## Calculated net spin moment per atom and mean nearest-neighbour distance for crystals that contain manganese

Here 14 crystals that contain manganese appear with their net spin moment per atom and mean nearest-neighbour distance, each computed with LDA using GPAW.

```
crystal,net moment per atom (μB),mean nearest-neighbour distance (Å)
MnNiP (P-62m),0.69,2.211
MnCo (CsCl type),1.94,2.406
MnNiSb (half-Heusler),1.32,2.487
VMnO4 (Cmcm),0.34,1.727
MnIr (P4/mmm),0.39,2.566
MnNi (CsCl type),2.05,2.449
V2Mn2O7 (C2/m),0.91,1.781
MnPd (CsCl type),2.16,2.626
MnPdSb (half-Heusler),1.33,2.620
MnZn2Ni (P4/mmm),0.62,2.469
MnZnO2 (P-6m2),1.20,2.029
Mn3Cd2O8 (C2/m),0.69,1.904
MnAl (CsCl type),0.89,2.499
MnW3 (R-3m),0.27,2.641
```

MnPd has the largest net spin moment per atom in the table, 2.16 μB, and MnW3 the smallest, 0.27 μB. Across these crystals, the mean nearest-neighbour distance does not follow the net spin moment per atom in any clear way.